Table of change in volume per atom, density of states near the Fermi level and distance to the site's neighbours: point defects in crystals that contain scandium

Each row gives the calculated change in volume per atom, density of states near the Fermi level and distance to the site's neighbours of one of 20 point defects in crystals that contain scandium (PBEsol, the unnamed code).

| crystal | crystal structure | defect | change in volume (%) | DOS within 0.4 eV of the Fermi level (states/eV per atom) | mean distance to neighbours (Å) |
|---|---|---|---|---|---|
| ScInSe2 | R3m | As-doped, cell of 52 atoms | -0.395 | 0.09 | 2.733 |
| YSc4N5 | I4/mmm | Cd-doped, cell of 50 atoms | -0.518 | 0.12 | 2.374 |
| Sc4InN3 | P6_3/mmc | Zr-doped, cell of 48 atoms | 0.107 | 0.27 | 2.159 |
| ScB2 | P6/mmm | N-doped, cell of 24 atoms | -1.964 | 0.28 | 1.797 |
| ScCuSi | P-62m | Ti-doped, cell of 27 atoms | -1.392 | 0.29 | 2.933 |
| ThSc3As4 | Pm-3m | Ta-doped, cell of 32 atoms | -3.989 | 0.30 | 2.641 |
| Sc5N4 | R-3m | 6.25% P | 3.083 | 0.30 | 2.408 |
| ScAl3 | Cu3Au type | 6.25% Ti | -0.560 | 0.33 | 2.839 |
| Sc3InN2 | P6_3/mmc | 6.25% P | 2.253 | 0.35 | 2.397 |
| ScZrGa2Ge2 | Amm2 | Ti-doped, cell of 36 atoms | -0.839 | 0.42 | 2.904 |
| Sc4Ge3 | I-43d | 16.7% Sn | 3.077 | 0.53 | 2.932 |
| Y2Sc2Si3 | P-6m2 | Sb-doped, cell of 28 atoms | 3.070 | 0.61 | 3.088 |
| ScTe | NiAs type | 25% S, +1% biaxial strain in the (0001) plane | -3.959 | 0.72 | 2.764 |
| ScRu | CsCl type | 6.25% Zr | 0.352 | 0.81 | 2.732 |
| Sc9Al3O2 | P-3m1 | 16.7% Co | -1.218 | 0.83 | 3.017 |
| Mg3Sc | Cu3Au type | Cd-doped, cell of 32 atoms | -0.615 | 0.86 | 3.139 |
| ScOs2 | P6_3/mmc | Ti-doped, cell of 36 atoms | -0.447 | 0.91 | 3.038 |
| Sc6In2O | Fm-3m | Si-doped, cell of 36 atoms | -1.416 | 1.01 | 3.047 |
| MgSc | CsCl type | Li-doped, cell of 32 atoms | -0.396 | 1.14 | 3.048 |
| Sc9ZrIn2 | P4/mmm | 5.56% Hf | -0.421 | 1.31 | 3.130 |

Crystals with a higher density of states near the Fermi level mostly have a larger distance to the site's neighbours as well. The trend fails for ScRu with 6.25% Zr against Ti-doped ScCuSi. With the higher density of states near the Fermi level (0.81 states/eV per atom against 0.29 states/eV per atom), ScRu with 6.25% Zr has the smaller distance to the site's neighbours (2.732 Å against 2.933 Å). The density of states near the Fermi level is highest for Sc9ZrIn2 with 5.56% Hf, at 1.31 states/eV per atom, and lowest for As-doped ScInSe2, at 0.09 states/eV per atom.